Crystals that contain iron: Debye temperature and maximum atomic spin moment

Here are 9 crystals that contain iron, each with its Debye temperature and maximum atomic spin moment as calculated with PBEsol in the unnamed plane-wave code.

| crystal | structure | elastic Debye temperature (K) | max. spin moment of an atom (μB) |
|---|---|---|---|
| ScFeBi2O6 | R3 | 331.96 | 3.682 |
| MnAlFeAu | F-43m | 332.12 | 3.087 |
| MnFe2Pt5 | I4/mmm | 332.86 | 3.570 |
| MnAlFePt | F-43m | 400.29 | 2.896 |
| ZrFe2 | cubic Laves | 420.10 | 1.730 |
| FeNi6Pt | Fm-3m | 457.25 | 2.969 |
| Fe2Co3Ge | P-3m1 | 468.74 | 2.796 |
| ZnFe2Co4Si | P4/mmm | 523.91 | 2.784 |
| FeSiGe | I4/mmm | 566.92 | 0.110 |

By Debye temperature, FeSiGe comes out on top with 566.92 K and ScFeBi2O6 at the bottom with 331.96 K. Ordering the crystals by rising Debye temperature puts them roughly in order of falling maximum atomic spin moment. Fe2Co3Ge and ZrFe2 go against this. Fe2Co3Ge has the higher Debye temperature (468.74 K against 420.10 K), yet its maximum atomic spin moment is larger (2.796 μB against 1.730 μB). The 3 crystals that contain manganese have a mean Debye temperature of 355.09 K, the rest one of 461.48 K.